This screening covered 10 films that contain nitrogen. Their surface energy and minimum direct gap were computed with PBE in FLEUR MaX-R8.1 and are collected in the table.

```
crystal,crystal structure,film,surface energy (J/m²),minimum direct gap (eV)
ScN(110),rock salt,9.6 Å,2.6,0.8
Sc2InN3(10-10),P-3m1,11.3 Å,2.6,0.4
YN(110),rock salt,3.5 Å,1.6,0.9
AlN(0001),P6_3/mmc,8.4 Å,0.8,3.7
Sc2BiN3(010),Immm,9.6 Å,0.3,1.8
Sc2AlN3(110),I4/mmm,8.8 Å,1.0,0.8
SrMg2N2(11-20),P-3m1,7.3 Å,1.3,0.7
Li2SnN2(10-11),P-3m1,10.1 Å,0.7,1.5
GaN(001),rock salt,8.5 Å,0.8,1.6
Y2ScInN4(100),I4/mmm,11.9 Å,0.9,0.3
```

AlN(0001) has the largest minimum direct gap in the set, at 3.7 eV, while the smallest minimum direct gap belongs to Y2ScInN4(100), at 0.3 eV. Sorting the table by minimum direct gap shows the surface energy mostly decreasing as the minimum direct gap increases. ScN(110) goes against the trend when set beside Y2ScInN4(100). Its minimum direct gap is larger, 0.8 eV against 0.3 eV, while its surface energy is higher, 2.6 J/m² against 0.9 J/m².